### Maximum shift of a host atom, outward shift of the neighbours and defect formation energy of gallium vacancies in crystals that contain oxygen

For 9 gallium vacancies in crystals that contain oxygen, the table gives maximum shift of a host atom, outward shift of the neighbours and defect formation energy. The values come from PBE calculations that I run in VASP.

```
crystal     crystal structure                                      defect  max. shift of a host atom (Å)  mean outward shift of neighbours (Å)  defect formation energy (eV)
MgGa2O4                spinel                Ga vacancy, cell of 27 atoms                           0.24                                 0.214                           8.8
MnGa2O4                spinel                Ga vacancy, cell of 27 atoms                           0.35                                 0.245                           4.3
Mg2AlGa3O8                 Cm  Ga vacancy (4-fold site), cell of 27 atoms                           0.26                                 0.231                           8.5
GaInO3                    R-3                Ga vacancy, cell of 39 atoms                           0.31                                 0.220                           9.0
AlGa2InO6                  R3  Ga vacancy (site 1 of 2), cell of 39 atoms                           0.26                                 0.182                           8.8
AlGa3O6                    R3  Ga vacancy (site 3 of 3), cell of 39 atoms                           0.23                                 0.161                           8.6
Ga2O3                    R-3c                Ga vacancy, cell of 39 atoms                           0.29                                 0.173                           8.6
GaAuO2               P6_3/mmc                Ga vacancy, cell of 31 atoms                           0.11                                 0.111                           5.9
MgZnGa4O8               F-43m                Ga vacancy, cell of 27 atoms                           0.23                                 0.201                           8.7
```

The maximum shift of a host atom is largest for the Ga vacancy in MnGa2O4, at 0.35 Å, and smallest for the Ga vacancy in GaAuO2, at 0.11 Å. I see a tendency for the maximum shift of a host atom to be larger in crystals whose outward shift of the neighbours is larger. The Ga vacancy in MgGa2O4 and the Ga vacancy in Ga2O3 go against this: the Ga vacancy in MgGa2O4 has the larger outward shift of the neighbours (0.214 Å against 0.173 Å), yet its maximum shift of a host atom is smaller, 0.24 Å against 0.29 Å.

I treat the defects as neutral and take their energies for atoms exchanged with the pure elements.